The table below lists the surface energy, electron affinity and band gap of 11 films with (11-20) faces, all calculated with PBE+D4 in CP2K.

```
crystal           crystal structure    film  surface energy (J/m²)  electron affinity (eV)  band gap (eV)
KBrO3(11-20)                    R3m  11.8 Å                    0.2                    2.73          3.714
ZnCdTe2(11-20)                 P3m1   6.8 Å                    0.3                    3.37          2.040
GaInSbN(11-20)                 P3m1   7.8 Å                    0.4                    4.30          0.200
CdSe(11-20)                wurtzite  10.8 Å                    0.4                    4.37          1.440
Cd2HgSeS2(11-20)               P3m1   6.3 Å                    0.5                    4.23          1.366
CaCdF4(11-20)                  R-3m   3.8 Å                    0.6                    3.33          4.165
Li4SeS(11-20)                  R-3m   6.2 Å                    0.6                    2.39          2.908
AlGaInAs3(11-20)               P3m1   4.1 Å                    0.7                    3.65          1.664
B2SbAs(11-20)                   R3m   3.5 Å                    1.2                    3.94          1.018
MgO(11-20)                 P6_3/mmc   5.2 Å                    1.3                    2.28          2.859
BP(11-20)                  wurtzite   8.0 Å                    2.1                    4.61          1.149
```

The band gap is largest for CaCdF4(11-20) (4.165 eV) and smallest for GaInSbN(11-20) (0.200 eV). The band gap tends to run against the electron affinity, being smaller for most crystals whose electron affinity is larger. CdSe(11-20) and B2SbAs(11-20) run against this tendency. Although the electron affinity of CdSe(11-20) is larger, 4.37 eV as against 3.94 eV, its band gap (1.440 eV) is larger than that of B2SbAs(11-20) (1.018 eV). The same holds for CaCdF4(11-20) relative to MgO(11-20), where the electron affinity is larger for CaCdF4(11-20) (3.33 eV versus 2.28 eV) while the band gap is larger for CaCdF4(11-20), at 4.165 eV against 2.859 eV.